**Calculated values of band gap, density and mean nearest-neighbour distance for crystals of space group Fdd2**

Calculations with PBE in VASP 6.6.1 were carried out for 13 crystals of space group Fdd2. The resulting band gap, density and mean nearest-neighbour distance are summarized in the table.

<table>
<tr><th>crystal</th><th>band gap (eV)</th><th>density (g/cm³)</th><th>mean nearest-neighbour distance (Å)</th></tr>
<tr><td>GeS2</td><td>2.26</td><td>2.6</td><td>2.2475</td></tr>
<tr><td>V2Te2O9</td><td>2.23</td><td>4.5</td><td>1.7907</td></tr>
<tr><td>SiSe2</td><td>2.05</td><td>3.3</td><td>2.3073</td></tr>
<tr><td>LiMnPO4</td><td>1.88</td><td>3.4</td><td>1.7049</td></tr>
<tr><td>TiP2S6</td><td>1.43</td><td>2.0</td><td>2.0775</td></tr>
<tr><td>TiBi2S6</td><td>1.11</td><td>3.4</td><td>2.2441</td></tr>
<tr><td>Au2O3</td><td>0.84</td><td>10.6</td><td>1.9999</td></tr>
<tr><td>LiFePO4</td><td>0.21</td><td>3.5</td><td>1.7021</td></tr>
<tr><td>TaSiGe</td><td>0.00</td><td>10.0</td><td>2.5912</td></tr>
<tr><td>TiAlAs</td><td>0.00</td><td>5.2</td><td>2.6470</td></tr>
<tr><td>CoAg</td><td>0.00</td><td>9.6</td><td>2.5252</td></tr>
<tr><td>TaNb2P3</td><td>0.00</td><td>8.0</td><td>2.5379</td></tr>
<tr><td>CrCoSb4</td><td>0.00</td><td>7.6</td><td>2.5953</td></tr>
</table>

Crystals with a higher density tend to have a smaller band gap. One deviation is seen for Au2O3 compared with TiAlAs: the density is higher for Au2O3 (10.6 g/cm³) than for TiAlAs (5.2 g/cm³), whereas the band gap of Au2O3 (0.84 eV) is larger than that of TiAlAs (0.00 eV). As is common for PBE, the calculated band gaps are expected to be smaller than measured ones.